The table below lists the density and volume per atom of 10 crystals of space group R3m, as calculated with SevenNet-l3i5+D3(BJ) in SevenNet 0.13.0. It should be kept in mind that the mean atomic mass follows from the formula alone and is not a computed result.

<table>
<tr><th>crystal</th><th>density (g/cm³)</th><th>volume per atom (Å³)</th><th>mean atomic mass (u)</th></tr>
<tr><td>Mg2PI</td><td>3.038</td><td>28.22</td><td>51.62</td></tr>
<tr><td>Mg2PCl</td><td>2.000</td><td>23.88</td><td>28.76</td></tr>
<tr><td>Ga3In2As4P</td><td>5.203</td><td>24.56</td><td>76.95</td></tr>
<tr><td>Mo4Se7S</td><td>6.869</td><td>19.52</td><td>80.72</td></tr>
<tr><td>Ti3CO8</td><td>1.964</td><td>19.98</td><td>23.63</td></tr>
<tr><td>Mg2PBr</td><td>2.549</td><td>25.98</td><td>39.87</td></tr>
<tr><td>BiSbTeSe2</td><td>7.117</td><td>28.76</td><td>123.26</td></tr>
<tr><td>BaCaTi2O6</td><td>4.940</td><td>12.41</td><td>36.91</td></tr>
<tr><td>In4Se3S</td><td>5.226</td><td>28.92</td><td>91.03</td></tr>
<tr><td>Cs2GeI3Cl3</td><td>4.181</td><td>36.43</td><td>91.72</td></tr>
</table>

Among these crystals, Cs2GeI3Cl3 has the largest volume per atom and BaCaTi2O6 the smallest. A higher mean atomic mass is generally accompanied by a larger volume per atom in this table. Consider, as a counterexample, Mo4Se7S and Mg2PBr. The mean atomic mass is 80.72 u for Mo4Se7S and 39.87 u for Mg2PBr, whereas the volume per atom is 19.52 Å³ and 25.98 Å³, so the volume per atom of Mo4Se7S is smaller despite its higher mean atomic mass. Consider, too, BaCaTi2O6 and Ti3CO8. Here BaCaTi2O6 has the higher mean atomic mass, 36.91 u against 23.63 u, while its volume per atom of 12.41 Å³ is smaller than that of Ti3CO8 (19.98 Å³). The series Mg2PCl 23.88 Å³, Mg2PBr 25.98 Å³, Mg2PI 28.22 Å³ differs only in one element, taken from successive rows of the same group. Along it, the volume per atom increases throughout.

Calculations such as these cannot tell us whether every crystal listed can actually be made, and some are known only on paper.